**Calculated volume per atom and density across crystals that contain zirconium**

For 11 crystals that contain zirconium, the volume per atom and density listed here were calculated with PBEsol, using GPAW 26.7.0.

| crystal | structure | volume per atom (Å³) | density (g/cm³) |
|---|---|---|---|
| RbLaZr2S6 | P4/mmm | 24.097 | 4.13 |
| Zr4AlCd | P-6m2 | 20.572 | 6.78 |
| Zr6ZnPd | Pm-3 | 19.788 | 7.54 |
| ZrRe2 | P6_3/mmc | 17.051 | 15.05 |
| ZrGa3 | I4/mmm | 16.901 | 7.38 |
| Zr7Co6 | R-3m | 15.643 | 8.10 |
| Zr3Ti3C4 | P3m1 | 13.741 | 5.62 |
| Zr3Fe6Sn2C | P-3m1 | 13.522 | 8.78 |
| Ca2ZrTiO6 | Amm2 | 12.907 | 4.06 |
| ZrHfTi2O8 | C222 | 12.711 | 5.37 |
| ZrSnO4 | P-4m2 | 11.274 | 6.72 |

In this table the density and the volume per atom show no clear relation. The relation used here is simple: density is the mean atomic mass divided by the volume per atom, converted from u per Å³ to g/cm³ by a factor of 1.6605. Although Zr4AlCd and ZrSnO4 are almost alike in density, at 6.78 g/cm³ and 6.72 g/cm³, their volumes per atom of 20.572 Å³ and 11.274 Å³ are clearly apart.